**Calculation of longitudinal speed of sound, Young's modulus, density and Poisson's ratio for crystals that contain tungsten**

Listed below are the longitudinal speed of sound, Young's modulus, density and Poisson's ratio of 8 crystals that contain tungsten. All values were calculated at the SevenNet-0 level, with SevenNet used throughout.

```
crystal    structure  longitudinal speed of sound (km/s)  Young's modulus (GPa)  density (g/cm³)  Poisson's ratio
TaCoW2         F-43m                               4.532                  117.0            16.48             0.43
Ta5RuW4       P4/mmm                               4.236                  118.0            17.09             0.42
Ta3WMo2       P4/mmm                               4.438                  118.8            14.95             0.42
Nb2W2C3       I4/mmm                               6.108                  213.4            11.37             0.39
W3Sb7          Im-3m                               3.945                   84.6            10.42             0.38
TaCo6W        P4/mmm                               5.302                  199.8            12.52             0.37
Zr2HfWSi4         Pm                               5.277                  137.9             8.14             0.36
TiTa4WC6        C2/m                               5.879                  276.4            12.97             0.35
```

The Young's modulus ranges from 84.6 GPa for W3Sb7 to 276.4 GPa for TiTa4WC6. Where the longitudinal speed of sound is higher, the Young's modulus is mostly higher too. A departure from this tendency is seen for TaCoW2 and Ta5RuW4. Although the longitudinal speed of sound of TaCoW2 (4.532 km/s) is higher than that of Ta5RuW4 (4.236 km/s), its Young's modulus is lower, at 117.0 GPa against 118.0 GPa.